## Crystals of space group Cm that contain sulfur: band gaps

For 17 crystals of space group Cm that contain sulfur I ran HSE06@PBE calculations in GPAW. The table shows the resulting band gaps. The structures were relaxed beforehand with PBE+D3(BJ), not with the method used for these values. The mean atomic mass column comes straight from the chemical formula, not from the calculations.

```
crystal	mean atomic mass (u)	band gap (eV)
Sb6Te6Se2S	112	0.5
Bi3SbTe3Se2S	132	0.7
In4Te2SeS	103	0.8
Mo2TeSeS2	77	0.9
Bi3SbTe3SeS2	127	0.9
Mo4Te3S5	77	1.0
In6TeSe2S3	89	1.0
Zr2HfSe5S	88	1.0
Ga4Te2SeS	81	1.1
ZrSnSe3S	80	1.1
Ga8Te3Se3S2	78	1.3
WMo2S6	63	1.3
W3Se2S4	93	1.3
Al4Te2SeS	59	1.4
ZrHf2SeS5	76	1.6
Ga6TeSe2S3	67	1.7
Al2In4Se3S3	71	1.9
```

- Of all the entries, Al2In4Se3S3 comes out with the largest band gap (1.9 eV), while the smallest band gap belongs to Sb6Te6Se2S (0.5 eV).
- Crystals with a higher mean atomic mass mostly have a smaller band gap, though not in every case.
- It doesn't hold for every pair. For W3Se2S4 I get a mean atomic mass of 93 u and a band gap of 1.3 eV, for Mo2TeSeS2 a mean atomic mass of 77 u and a band gap of 0.9 eV, so W3Se2S4 has the higher mean atomic mass but its band gap is larger.
- The mean atomic mass of Mo4Te3S5 (77 u) is very close to that of ZrHf2SeS5 (76 u). Their band gap is not: I get 1.0 eV and 1.6 eV.